Each row is one of 11 elemental crystals, and the columns give the mean nearest-neighbour distance, density of states near the Fermi level and Fermi velocity. The numbers are calculated, using vdW-DF-C09 as implemented in SIESTA.

```
crystal,mean nearest-neighbour distance (Å),DOS within 0.2 eV of the Fermi level (states/eV per atom),mean Fermi velocity (×10⁵ m/s)
Sb (fcc),3.37,0.7,13.6
Al (hcp),2.82,0.4,14.7
Cd (hcp),2.99,0.3,12.2
Y (hcp),3.48,1.9,2.6
S (Pm-3m),2.56,0.5,14.8
Al (fcc),2.86,0.4,15.0
Pt (fcc),2.77,1.8,4.3
Cu (fcc),2.52,0.3,11.4
Ti (hcp),2.84,1.0,2.8
In (I4/mmm),3.22,0.4,15.8
V (bcc),2.57,1.7,4.1
```

In this table there is no clear connection between the density of states near the Fermi level and the mean nearest-neighbour distance. If you scan the mean nearest-neighbour distance column, the top value belongs to Y with 3.48 Å and the bottom value to Cu with 2.52 Å.